Calculated quantities: mean nearest-neighbour distance and density. Set: 14 crystals that contain boron. Method: PET-OMat-S. Program: UPET 0.3.1. The mean atomic mass follows from the chemical formula and is therefore not an output of the calculations.

\begin{tabular}{lrrr}
\hline
crystal & mean nearest-neighbour distance (Å) & mean atomic mass (u) & density (g/cm³) \\
\hline
Al2BN3 (I-4m2) & 1.774 & 17.80 & 3.289 \\
Ga5B2N7 (R3m) & 1.788 & 33.45 & 5.507 \\
InBSb2 (P3m1) & 2.459 & 92.29 & 5.948 \\
BaMoB2O6 (R-3) & 1.591 & 35.09 & 4.405 \\
AlB3N4 (Pm) & 1.544 & 14.43 & 3.112 \\
InB5As6 (Pm) & 2.124 & 51.53 & 5.295 \\
GaIn2BN4 (Cm) & 1.809 & 45.78 & 6.154 \\
GaB3P2N2 (P3m1) & 1.808 & 24.01 & 3.857 \\
In2WB2 (Imm2) & 2.146 & 87.02 & 8.934 \\
ScAl2B2N5 (R3m) & 1.725 & 19.06 & 3.324 \\
CrFeBSb (Pmn2\_1) & 2.185 & 60.10 & 7.590 \\
In3BSbP3 (P3m1) & 2.452 & 71.24 & 4.819 \\
InB4PN4 (R3m) & 1.682 & 24.51 & 4.689 \\
FeCoNi6B4 (Amm2) & 2.119 & 42.51 & 8.072 \\
\hline
\end{tabular}

Crystals with a higher density mostly have a higher mean atomic mass as well. The tendency does not hold for FeCoNi6B4 compared with In3BSbP3. Although the density of FeCoNi6B4 is higher (8.072 g/cm³ against 4.819 g/cm³), its mean atomic mass, 42.51 u, is lower than the 71.24 u of In3BSbP3. Although the atoms of In3BSbP3 are heavier on average than those of FeCoNi6B4, In3BSbP3 has the lower density. Its atoms take up more room, 24.548 Å³ compared with 8.746 Å³, and this outweighs the higher mass. Averaged over the 3 crystals that contain aluminium, the density is 3.242 g/cm³. Averaged over the rest, it is 5.934 g/cm³. Density ranges from 3.112 g/cm³ for AlB3N4 to 8.934 g/cm³ for In2WB2.